The following table gives calculated density, lattice parameter a and band gap for 10 crystals of space group P-43m that contain nitrogen. The calculations used r2SCAN and were carried out with the unnamed plane-wave code. The mean atomic mass is not a calculated result. It follows directly from the chemical formula.

```
crystal  density (g/cm³)   a (Å)  band gap (eV)  mean atomic mass (u)
B4PN3              3.290  3.8858            2.1                    15
ScAl3N4            3.317  4.4991            3.8                    23
GaAl3N4            4.026  4.4012            4.0                    26
Sc3AlN4            3.380  4.7482            2.9                    27
Sc3GaN4            3.956  4.7825            2.4                    33
Sc3InN4            4.316  4.8997            2.7                    38
Zn3GaN4            5.764  4.5263            0.0                    40
AlIn3N4            6.284  4.8340            0.8                    53
GaIn3N4            6.754  4.8714            0.3                    59
Ga4As3N            5.538  5.3743            0.0                    65
```

In general, a larger lattice parameter a is accompanied by a higher mean atomic mass, with some exceptions. The tendency does not hold for Sc3GaN4 and Zn3GaN4. Although the lattice parameter a of Sc3GaN4 is larger (4.7825 Å compared with 4.5263 Å), its mean atomic mass, 33 u, is lower than that of Zn3GaN4, 40 u. The series Sc3AlN4 4.7482 Å, Sc3GaN4 4.7825 Å, Sc3InN4 4.8997 Å shows the lattice parameter a increasing with each substitution further down the group.